**Band gap and effective hole mass of sheets that contain selenium**

The table below lists the band gap and effective hole mass of 8 sheets that contain selenium. All values were calculated with PBEsol in GPAW. The crystal structures used here had been relaxed beforehand with a different method, PBE.

```json
[
  {"crystal": "Ge6Sn2Se5S3", "band gap (eV)": 1.02, "hole mass (mₑ)": 0.367},
  {"crystal": "Hf2TiSeS5", "band gap (eV)": 0.39, "hole mass (mₑ)": 0.209},
  {"crystal": "BiSbSe3", "band gap (eV)": 0.51, "hole mass (mₑ)": 0.493},
  {"crystal": "InSe", "band gap (eV)": 1.60, "hole mass (mₑ)": 0.649},
  {"crystal": "Ge6Pb2Se5S3", "band gap (eV)": 0.92, "hole mass (mₑ)": 0.297},
  {"crystal": "Hf2SnSeS5", "band gap (eV)": 0.71, "hole mass (mₑ)": 0.278},
  {"crystal": "HfSe2", "band gap (eV)": 0.50, "hole mass (mₑ)": 0.162},
  {"crystal": "WSe2", "band gap (eV)": 1.56, "hole mass (mₑ)": 0.433}
]
```

There is a general tendency for the band gap and the effective hole mass to rise together, so a larger band gap usually comes with a larger effective hole mass. Ge6Sn2Se5S3 departs from this tendency: its band gap is larger than that of BiSbSe3 (1.02 eV against 0.51 eV), yet its effective hole mass is smaller (0.367 mₑ against 0.493 mₑ). For the crystals that contain hafnium, 3 in total, the mean effective hole mass is 0.216 mₑ. For the rest it is 0.448 mₑ.